Crystals of two elements: density of states near the Fermi level, density, electron–phonon coupling constant and basal-plane product of resistivity and mean free path

This table holds 10 crystals of two elements. The density of states near the Fermi level, density, electron–phonon coupling constant and basal-plane product of resistivity and mean free path shown for each were calculated with PBEsol in the unnamed code.

| crystal | structure | DOS within 0.2 eV of the Fermi level (states/eV per atom) | density (g/cm³) | electron–phonon coupling λ | basal-plane product of resistivity and mean free path (×10⁻¹⁶ Ω m²) |
|---|---|---|---|---|---|
| TaMo5 | P4/mmm | 0.538 | 11.7 | 0.30 | 7.5 |
| Mo2P3 | P-6m2 | 0.236 | 6.2 | 0.21 | 21.6 |
| YAu2 | I4/mmm | 0.357 | 13.2 | 0.20 | 16.5 |
| Rh3Mo | P-6m2 | 1.133 | 12.1 | 0.49 | 5.2 |
| TiIr3 | I4/mmm | 0.727 | 18.3 | 0.47 | 8.9 |
| ZrH | P4_2/mmc | 0.542 | 6.0 | 0.38 | 16.3 |
| Ni4Mo | I4/m | 1.031 | 9.8 | 0.31 | 11.6 |
| WMo2 | P-3m1 | 0.554 | 13.5 | 0.36 | 6.9 |
| Pt3Mo | I4/mmm | 0.771 | 18.9 | 0.32 | 7.4 |
| TaB2 | I4_1/amd | 0.298 | 12.4 | 0.69 | 5.8 |

In most cases, the crystals whose electron–phonon coupling constant is larger are those whose basal-plane product of resistivity and mean free path is smaller. Among the exceptions I count ZrH and TaMo5. Here the crystal with the larger electron–phonon coupling constant, ZrH (0.38 against 0.30), has the larger basal-plane product of resistivity and mean free path (16.3 ×10⁻¹⁶ Ω m² against 7.5 ×10⁻¹⁶ Ω m²). TiIr3 and WMo2 do not follow the tendency either: TiIr3 has the larger electron–phonon coupling constant (0.47 against 0.36), yet its basal-plane product of resistivity and mean free path is larger (8.9 ×10⁻¹⁶ Ω m² against 6.9 ×10⁻¹⁶ Ω m²). The basal-plane product of resistivity and mean free path ranges from 5.2 ×10⁻¹⁶ Ω m² for Rh3Mo up to 21.6 ×10⁻¹⁶ Ω m² for Mo2P3.